Crystals of space group P-6m2: calculated elastic constant C12, mean nearest-neighbour distance and Young's modulus

We calculate the elastic constant C12, mean nearest-neighbour distance and Young's modulus of 9 crystals of space group P-6m2 with SevenNet-l3i5, using SevenNet, and collect the results in the table below.

```
crystal,C12 (GPa),mean nearest-neighbour distance (Å),Young's modulus (GPa)
Na2VZnO4,101.93,1.981,37.9
Na2TaZnO4,126.56,2.045,41.8
AlGaIn2Se6,60.10,2.621,42.0
Na2NbZnO4,122.60,2.051,42.8
ScZr4AlN2,110.18,2.483,130.0
MgCo4Ge,119.43,2.394,145.3
Ga2CO,150.97,2.045,162.8
Mo2GeC,143.13,2.316,178.5
Co5Pd,181.15,2.481,188.8
```

Of all entries, Co5Pd shows the highest elastic constant C12 (181.15 GPa) and AlGaIn2Se6 the lowest (60.10 GPa). Sort the table by Young's modulus, and the elastic constant C12 mostly increases along with it. The tendency breaks for ScZr4AlN2 and Na2TaZnO4. With 130.0 GPa against 41.8 GPa, the Young's modulus of ScZr4AlN2 is higher, yet its elastic constant C12 (110.18 GPa) is lower than that of Na2TaZnO4 (126.56 GPa). Na2TaZnO4 (41.8 GPa) and AlGaIn2Se6 (42.0 GPa) hardly differ in Young's modulus. Their elastic constant C12 values, 126.56 GPa and 60.10 GPa, differ clearly. Only one element changes in Na2VZnO4 101.93 GPa, Na2NbZnO4 122.60 GPa, Na2TaZnO4 126.56 GPa, moving down its group, and each step raises the elastic constant C12.